### Surface energy, band gap, ionisation energy and mean nearest-neighbour distance for films that contain strontium

This table holds calculated surface energy, band gap, ionisation energy and mean nearest-neighbour distance for 7 films that contain strontium. The method was PBEsol, and the program was Quantum ESPRESSO.

```
crystal         crystal structure    film  surface energy (J/m²)  band gap (eV)  ionisation energy (eV)  mean nearest-neighbour distance (Å)
SrF2(111)                fluorite  13.2 Å                   0.38            6.5                     7.8                                 2.48
SrHfO3(100)                I4/mcm   5.7 Å                   1.18            3.7                     5.4                                 2.08
Sr2TiSnO6(100)               I4/m  11.2 Å                   1.12            2.7                     6.3                                 2.04
SrMgO2(001)                  Pnma   5.4 Å                   1.15            2.7                     5.5                                 2.02
SrCaTi2O6(100)              I-42m  10.8 Å                   1.01            2.6                     6.3                                 1.97
Sr2Bi(100)                 I4/mmm   5.0 Å                   0.43            0.2                     2.4                                 3.31
Sr2Si(010)                   Pnma  10.2 Å                   0.66            0.2                     2.7                                 3.08
```

In most cases, where the ionisation energy is higher, the band gap is larger. The trend fails for SrCaTi2O6(100) against SrHfO3(100). Ionisation energy: 6.3 eV and 5.4 eV. Band gap: 2.6 eV and 3.7 eV. The band gap of SrCaTi2O6(100) is smaller despite the higher ionisation energy.